# Volume per atom and elastic constant C44 for a set of crystals that contain fluorine

Listed below are 13 crystals that contain fluorine, each with its volume per atom and elastic constant C44, all calculated with PET-OMat-S+D3(BJ) as implemented in UPET 0.3.1.

```json
[
  {"crystal": "K2InAgF6 (Fm-3m)", "volume per atom (Å³)": 17.80, "C44 (GPa)": 4},
  {"crystal": "CsF (rock salt)", "volume per atom (Å³)": 27.66, "C44 (GPa)": 8},
  {"crystal": "AlF3 (R-3c)", "volume per atom (Å³)": 11.05, "C44 (GPa)": 78},
  {"crystal": "PF5 (I4/m)", "volume per atom (Å³)": 12.43, "C44 (GPa)": 14},
  {"crystal": "AsF5 (I4/m)", "volume per atom (Å³)": 13.67, "C44 (GPa)": 12},
  {"crystal": "Li2MnF6 (P4_2/mnm)", "volume per atom (Å³)": 10.40, "C44 (GPa)": 31},
  {"crystal": "BiF5 (I4/m)", "volume per atom (Å³)": 15.67, "C44 (GPa)": 13},
  {"crystal": "KMnF3 (cubic perovskite)", "volume per atom (Å³)": 15.20, "C44 (GPa)": 24},
  {"crystal": "Li2TiF6 (P4_2/mnm)", "volume per atom (Å³)": 10.71, "C44 (GPa)": 30},
  {"crystal": "RbMnF3 (cubic perovskite)", "volume per atom (Å³)": 15.72, "C44 (GPa)": 27},
  {"crystal": "TaF5 (I4/m)", "volume per atom (Å³)": 14.67, "C44 (GPa)": 13},
  {"crystal": "GaF3 (R-3c)", "volume per atom (Å³)": 11.93, "C44 (GPa)": 61},
  {"crystal": "NbF5 (I4/m)", "volume per atom (Å³)": 14.89, "C44 (GPa)": 10}
]
```

Within this set, the highest elastic constant C44 belongs to AlF3 (78 GPa), while the lowest elastic constant C44 is found for K2InAgF6 (4 GPa). Crystals with a higher elastic constant C44 tend, on the whole, to have a smaller volume per atom. One departure concerns RbMnF3 and AsF5. With an elastic constant C44 of 27 GPa, RbMnF3 exceeds AsF5 (12 GPa), while its volume per atom, at 15.72 Å³, is larger than that of AsF5, at 13.67 Å³.